For this screening we calculated the density of states near the Fermi level and formation energy of 8 crystals that contain tin using r2SCAN as implemented in GPAW, and the results are collected in the table. The column with the mean atomic mass needs no calculation, since it follows from the chemical formula.

```
crystal	structure	mean atomic mass (u)	DOS within 0.2 eV of the Fermi level (states/eV per atom)	formation energy (eV/atom)
Ge5Sn3	Cm	89.91	0.1	0.11
Cu3Ag3Sn2	Pmm2	93.96	0.3	0.10
Cu2AuSn	Heusler	110.69	0.2	0.05
Ta6InSn	Pm-3	164.90	1.3	-0.01
Au3PdSn	P3m1	163.21	0.4	-0.10
AlInSn4N2	P-6m2	80.58	0.3	0.41
NiCu4AgSn2	Pm	82.27	0.3	0.05
SiSn	CsCl type	73.40	0.5	0.68
```

There is a general tendency for a higher formation energy to come with a lower mean atomic mass, with some exceptions. An exception to this trend shows up with Cu3Ag3Sn2 and NiCu4AgSn2. Although Cu3Ag3Sn2 has the higher formation energy of the two (0.10 eV/atom against 0.05 eV/atom), its mean atomic mass is higher, at 93.96 u against 82.27 u. SiSn stands out with the highest formation energy in the table (0.68 eV/atom), and Au3PdSn has the lowest formation energy (−0.10 eV/atom).